**Crystals that contain indium and their formation energy, mean nearest-neighbour distance and maximum zone-centre phonon frequency without LO shift**

Listed here are 8 crystals that contain indium with their formation energy, mean nearest-neighbour distance and maximum zone-centre phonon frequency without LO shift. All values were calculated with PBEsol in the unnamed code.

| crystal | structure | formation energy (eV/atom) | mean nearest-neighbour distance (Å) | max. phonon at Γ, no LO shift (cm⁻¹) |
|---|---|---|---|---|
| InCu4Sn2Sb | I4/mmm | 0.20 | 2.66 | 184 |
| In2B3As2P3 | R3m | 0.04 | 2.12 | 800 |
| GaIn3P4 | Cmmm | -0.02 | 2.64 | 279 |
| GaIn3Sb4 | Cm | -0.07 | 2.74 | 203 |
| In4Se3S | Pm-3m | -0.43 | 2.88 | 155 |
| InNi2BiO6 | R3 | -1.07 | 1.99 | 528 |
| BaInIO2 | Cmcm | -1.90 | 2.43 | 538 |
| ScAl2InO6 | I-42m | -2.67 | 1.92 | 876 |

Of all entries, In4Se3S has the largest mean nearest-neighbour distance (2.88 Å) and ScAl2InO6 the smallest (1.92 Å). In general, a higher maximum zone-centre phonon frequency without LO shift goes with a smaller mean nearest-neighbour distance in this table, though not in every case. Compared with InNi2BiO6, In2B3As2P3 has the higher maximum zone-centre phonon frequency without LO shift (800 cm⁻¹ against 528 cm⁻¹), but its mean nearest-neighbour distance, 2.12 Å, is larger than the 1.99 Å of InNi2BiO6. A close match in maximum zone-centre phonon frequency without LO shift does not mean a close match in mean nearest-neighbour distance: InNi2BiO6 and BaInIO2 have 528 cm⁻¹ and 538 cm⁻¹, but 1.99 Å and 2.43 Å.